# Table of volume per atom, elastic constant C12 and elastic constant C44 for crystals of space group P3m1

For 13 crystals of space group P3m1, the volume per atom, elastic constant C12 and elastic constant C44 were calculated with PET-MAD-S 1.6 using UPET 0.3.1, and the results are collected below. The mean atomic mass in the table is not a calculated result. It follows directly from the formula.

```json
[
  {"crystal": "CsHfTlF6", "mean atomic mass (u)": 70.0, "volume per atom (Å³)": 18.382, "C12 (GPa)": 25.1, "C44 (GPa)": 12.6},
  {"crystal": "AlIn2Bi3", "mean atomic mass (u)": 147.3, "volume per atom (Å³)": 36.219, "C12 (GPa)": 25.2, "C44 (GPa)": 17.8},
  {"crystal": "Ga3In2BSb6", "mean atomic mass (u)": 98.3, "volume per atom (Å³)": 29.010, "C12 (GPa)": 29.0, "C44 (GPa)": 24.1},
  {"crystal": "Ag2ICl", "mean atomic mass (u)": 94.5, "volume per atom (Å³)": 31.053, "C12 (GPa)": 30.3, "C44 (GPa)": 0.6},
  {"crystal": "Na4PBr2N", "mean atomic mass (u)": 37.1, "volume per atom (Å³)": 22.698, "C12 (GPa)": 31.7, "C44 (GPa)": 11.6},
  {"crystal": "Al3In3Sb4As2", "mean atomic mass (u)": 88.5, "volume per atom (Å³)": 29.953, "C12 (GPa)": 33.6, "C44 (GPa)": 21.7},
  {"crystal": "Cd6Te2SeS3", "mean atomic mass (u)": 92.1, "volume per atom (Å³)": 28.962, "C12 (GPa)": 39.4, "C44 (GPa)": 12.6},
  {"crystal": "AlAuSe2", "mean atomic mass (u)": 95.5, "volume per atom (Å³)": 25.439, "C12 (GPa)": 43.6, "C44 (GPa)": 0.0},
  {"crystal": "Ge3C", "mean atomic mass (u)": 57.5, "volume per atom (Å³)": 17.038, "C12 (GPa)": 49.4, "C44 (GPa)": 52.2},
  {"crystal": "AlGa2In3As3N3", "mean atomic mass (u)": 64.8, "volume per atom (Å³)": 18.921, "C12 (GPa)": 61.9, "C44 (GPa)": 34.1},
  {"crystal": "MgCu5Se3S3", "mean atomic mass (u)": 56.3, "volume per atom (Å³)": 19.489, "C12 (GPa)": 66.0, "C44 (GPa)": 14.2},
  {"crystal": "VGe2B", "mean atomic mass (u)": 51.8, "volume per atom (Å³)": 15.149, "C12 (GPa)": 70.7, "C44 (GPa)": 19.8},
  {"crystal": "TaRuN2", "mean atomic mass (u)": 77.5, "volume per atom (Å³)": 12.469, "C12 (GPa)": 203.7, "C44 (GPa)": 7.4}
]
```

The highest elastic constant C44 belongs to Ge3C, and the lowest to AlAuSe2. In this table, the elastic constant C44 and the mean atomic mass show no clear relation. Keep in mind that these calculations say nothing about whether each crystal can be made. Some are known only from calculations.